The table below lists work function and surface energy for 17 films that contain niobium, all calculated with r2SCAN in the unnamed code.

| crystal | crystal structure | film | work function (eV) | surface energy (J/m²) |
|---|---|---|---|---|
| TaNb3S8(100) | Cmmm | 4.2 Å | 5.5 | 0.8 |
| TaNb(010) | Cmmm | 9.3 Å | 4.8 | 2.4 |
| TaNbP2(100) | Imm2 | 9.9 Å | 4.7 | 2.9 |
| NbWO4(100) | Cmmm | 10.5 Å | 4.6 | 1.7 |
| NbWMo2(010) | Cmm2 | 4.5 Å | 4.5 | 2.9 |
| TiNb2Mo3(110) | P4/mmm | 4.5 Å | 4.5 | 2.6 |
| NbAl5Ni2(100) | I4/mmm | 3.9 Å | 4.5 | 1.9 |
| Nb2AsP(010) | Imm2 | 5.1 Å | 4.5 | 2.7 |
| NbGe2(11-20) | P6_222 | 3.3 Å | 4.4 | 1.5 |
| TiNbRu2(110) | P4/mmm | 4.3 Å | 4.3 | 2.3 |
| MgNbPt2(110) | P4/mmm | 4.0 Å | 4.3 | 2.0 |
| Nb2SbC(11-20) | P6_3/mmc | 8.3 Å | 4.2 | 1.9 |
| TaNb2N3(10-10) | R32 | 5.9 Å | 4.2 | 3.2 |
| NbP(110) | I4_1md | 5.9 Å | 3.8 | 2.3 |
| TiNb2N3(010) | Cmcm | 7.6 Å | 3.8 | 2.2 |
| ScNbB2(100) | Pmn2_1 | 6.3 Å | 3.5 | 2.6 |
| NbO(110) | Pm-3m | 10.9 Å | 3.2 | 2.4 |

There is no obvious pattern linking the work function to the surface energy in these results. Among the crystals that contain tantalum, 4 in number, the mean work function is 4.8 eV. For the other crystals it is 4.2 eV.